Using rev-vdW-DF2 in VASP, we calculated the density of states near the Fermi level and maximum shift of a host atom of 9 point defects in crystals that contain tellurium, and the results are collected in the table below.

\begin{tabular}{lrrrr}
\hline
crystal & crystal structure & defect & DOS within 0.4 eV of the Fermi level (states/eV per atom) & max. shift of a host atom (Å) \\
\hline
NbWTe4 & P-6m2 & W vacancy, cell of 23 atoms & 0.73 & 0.15 \\
TiTe2 & CdI2 type & Te vacancy, cell of 26 atoms & 0.65 & 0.30 \\
NbWTe2Se2 & P3m1 & Se-on-W antisite, cell of 24 atoms & 0.63 & 0.25 \\
CrTe2 & P-3m1 & Te vacancy, cell of 26 atoms & 0.57 & 0.18 \\
TaWTe4 & P-6m2 & Te vacancy (next to 3 W), cell of 23 atoms & 0.52 & 0.24 \\
VMoTe4 & P-6m2 & V-on-Te antisite (next to 3 Mo), cell of 24 atoms & 0.48 & 0.12 \\
Mo2Te3Se & P2\_1/m & Se vacancy, cell of 23 atoms & 0.44 & 0.19 \\
AlBiSb2Te5 & P3m1 & Te-on-Bi antisite, cell of 36 atoms & 0.39 & 0.25 \\
GaGe2SbTe5 & P3m1 & Te vacancy (next to 6 Ge), cell of 35 atoms & 0.34 & 0.21 \\
\hline
\end{tabular}

As far as this table goes, the maximum shift of a host atom and the density of states near the Fermi level seem to be unrelated. No crystal in the table has a maximum shift of a host atom above that of the Te vacancy in TiTe2, which comes to 0.30 Å, and none falls below that of the V-on-Te antisite in VMoTe4, at 0.12 Å.